The table below gives the density and lattice parameter a of 12 crystals of space group C222 that contain sulfur, calculated with PBEsol in VASP. The mean atomic mass follows from the formula of each crystal and was not calculated.

```
crystal       density (g/cm³)  a (Å)  mean atomic mass (u)
MgZn2S3                  3.43   5.45                 41.87
Zn3Te2S                  5.39   5.84                 80.57
La4Te2SO3                6.29   5.96                 89.09
La4Te2S3O                5.58   6.29                 92.30
AlSi2S6                  1.86   6.34                 30.61
Ti8SeC2S                 4.60   6.35                 43.17
Zr2HfVS8                 4.33   6.99                 55.70
Zr2HfTiS8                4.20   7.03                 55.44
Zr2HfGeS8                4.08   7.05                 57.50
Zr2HfNbS8                4.61   7.05                 59.19
Sc2GeSnSb2S8             4.20   7.59                 55.80
Ge2BiSb3S8               5.07   7.70                 69.71
```

The lattice parameter a runs from 5.45 Å for MgZn2S3 up to 7.70 Å for Ge2BiSb3S8. Knowing the lattice parameter a of a crystal here tells you little about its density. The lattice parameter a hardly differs between La4Te2S3O (6.29 Å) and AlSi2S6 (6.34 Å). The density, on the other hand, does: 5.58 g/cm³ against 1.86 g/cm³. The 3 crystals that contain germanium have a mean lattice parameter a of 7.45 Å. For the others the mean is 6.37 Å.